## Results for crystals of space group Imm2 that contain nitrogen: formation energy and lattice parameter a

For 10 crystals of space group Imm2 that contain nitrogen, the formation energy and lattice parameter a were calculated with PBE+D4 using CP2K 2026.2. The results are tabulated below. Mean atomic mass was not a result of the runs. It was worked out from each formula.

| crystal | formation energy (eV/atom) | mean atomic mass (u) | a (Å) |
|---|---|---|---|
| Al3SbPN | −0.3848 | 41.3 | 3.64 |
| Al3AsN2 | −0.9418 | 30.6 | 3.25 |
| In3AsN2 | 0.0645 | 74.6 | 3.76 |
| P3N5 | −0.3560 | 20.4 | 2.62 |
| B4PN3 | −0.5486 | 14.5 | 2.67 |
| Ga3SbPN | −0.0808 | 62.7 | 3.70 |
| Ga4PN3 | −0.1261 | 44.0 | 3.49 |
| AlGa2As2N | −0.3170 | 55.0 | 3.72 |
| In3SbPN | 0.0944 | 85.2 | 4.02 |
| Ga3AsN2 | −0.2872 | 52.0 | 3.44 |

At the top of the range for lattice parameter a stood In3SbPN with 4.02 Å, and at the bottom stood P3N5 with 2.62 Å. The table showed a tendency for the mean atomic mass to be higher in crystals whose lattice parameter a was larger. Al3SbPN and Ga3AsN2 were one exception. Although Al3SbPN had the larger lattice parameter a (3.64 Å, against 3.44 Å for Ga3AsN2), its mean atomic mass of 41.3 u was lower than the 52.0 u of Ga3AsN2. The 3 crystals that contain antimony had a mean lattice parameter a of 3.79 Å. The others had a mean of 3.28 Å.